**Overview of the calculated maximum atomic spin moments of crystals of two elements**

The table collects the calculated maximum atomic spin moments of 12 crystals of two elements, obtained with PBE as implemented in Quantum ESPRESSO 7.5. The calculations were carried out on structures that had already been relaxed with PBEsol. The mean atomic mass is not a result of the calculations but follows directly from the chemical formula.

| crystal | structure | max. spin moment of an atom (μB) | mean atomic mass (u) |
|---|---|---|---|
| Co3Pd2 | R-3m | 1.96 | 77.93 |
| CrBe12 | I4/mmm | 1.80 | 12.32 |
| VBe12 | I4/mmm | 0.43 | 12.24 |
| CoRh | Amm2 | 1.84 | 80.92 |
| NiPd3 | Cu3Au type | 0.82 | 94.49 |
| Co3Ir2 | R-3m | 1.77 | 112.25 |
| CoO | R-3m | 2.29 | 37.47 |
| ZrMn2 | P6_3/mmc | 0.98 | 67.03 |
| MnO2 | Pnma | 2.46 | 28.98 |
| Tl3Co | P4_2/mnm | 0.99 | 168.02 |
| MoSe2 | Pa-3 | 1.52 | 84.63 |
| CoRh | P4/nmm | 1.75 | 80.92 |

When the crystals are compared by maximum atomic spin moment, no consistent pattern in the mean atomic mass emerges. For CrBe12 and Co3Ir2, the maximum atomic spin moment is almost identical (1.80 μB against 1.77 μB), whereas the mean atomic mass differs clearly (12.32 u against 112.25 u). Values of the maximum atomic spin moment range from 0.43 μB for VBe12 to 2.46 μB for MnO2.